We calculated the densities of states near the Fermi level of 13 crystals of three elements with PBE in SIESTA. The table reports the results. The crystal structures had been relaxed beforehand with a different method, LDA. The column of mean atomic masses is taken from the formulas rather than computed.

\begin{tabular}{lrrr}
\hline
crystal & structure & DOS within 0.2 eV of the Fermi level (states/eV per atom) & mean atomic mass (u) \\
\hline
NbSiC2 & P6\_3mc & 0.42 & 36 \\
CoNiP2 & P4/mmm & 0.63 & 45 \\
Al4CuRu & R-3m & 0.37 & 45 \\
Al6CuIr & P-6m2 & 0.32 & 52 \\
Nb2CN & R-3m & 0.43 & 53 \\
Si2Ge5C & P3m1 & 0.07 & 54 \\
LaSc3B & Pm-3m & 1.39 & 57 \\
CrWB2 & Amm2 & 0.54 & 64 \\
NbCo6Mo & P4/mmm & 0.93 & 68 \\
TaMoC2 & R-3m & 0.42 & 75 \\
WMoN2 & P6\_3/mmc & 0.33 & 77 \\
BaCuP & P6\_3/mmc & 0.19 & 77 \\
In4Bi3P & Amm2 & 0.43 & 140 \\
\hline
\end{tabular}

At 1.39 states/eV per atom, the density of states near the Fermi level of LaSc3B is the highest in the table. At the other end stands Si2Ge5C, with 0.07 states/eV per atom. Sorting the crystals by density of states near the Fermi level leaves their mean atomic masses without a recognizable pattern.